Calculated net spin moment per atom and density of states near the Fermi level of films that contain nickel

The table lists the net spin moment per atom and density of states near the Fermi level of 15 films that contain nickel, which we calculate with r2SCAN in VASP 6.6.1. Before these calculations, PBEsol relaxes all crystal structures.

```
crystal,crystal structure,film,net moment per atom (μB),DOS within 0.2 eV of the Fermi level (states/eV per atom)
FeNiB2(010),P2_1/m,7.5 Å,0.36,0.461
MnFeNiPd(110),P4mm,7.6 Å,2.04,0.546
MnNiSb(110),half-Heusler,4.1 Å,1.37,0.643
MnFe2NiPt2(110),P4/mmm,3.8 Å,2.01,0.669
Sc2InFeNi(100),–,"7 Å, Fe at the surface",0.36,0.750
NiPd(11-20),WC type,6.6 Å,0.59,0.773
FeCoNi2(110),Pmmm,4.0 Å,1.58,0.813
CoNi2Pt2(010),Imm2,7.2 Å,0.88,0.956
CoNi(11-20),WC type,8.6 Å,1.30,0.959
FeNi4Pd2(100),C2/m,12.7 Å,0.97,0.963
NiCu(001),C2/m,7.7 Å,0.23,0.966
Fe3Ni2(0001),R-3m,12.1 Å,2.03,1.029
Ni5Pd(001),P2/m,6.1 Å,0.75,1.050
CoNiRu(010),Pmm2,12.5 Å,0.92,1.124
CoNi6(100),C2/m,5.0 Å,0.92,1.154
```

The density of states near the Fermi level is highest for CoNi6(100), at 1.154 states/eV per atom, and lowest for FeNiB2(010), at 0.461 states/eV per atom. For these crystals, the density of states near the Fermi level tells us little about the net spin moment per atom: the two show no clear relation. The density of states near the Fermi level of CoNi(11-20) is 0.959 states/eV per atom and that of NiCu(001) is 0.966 states/eV per atom, almost the same, yet the net spin moment per atom differs clearly, 1.30 μB against 0.23 μB. For the remaining crystals the mean density of states near the Fermi level is 0.916 states/eV per atom, while for the 3 that contain manganese it is 0.619 states/eV per atom.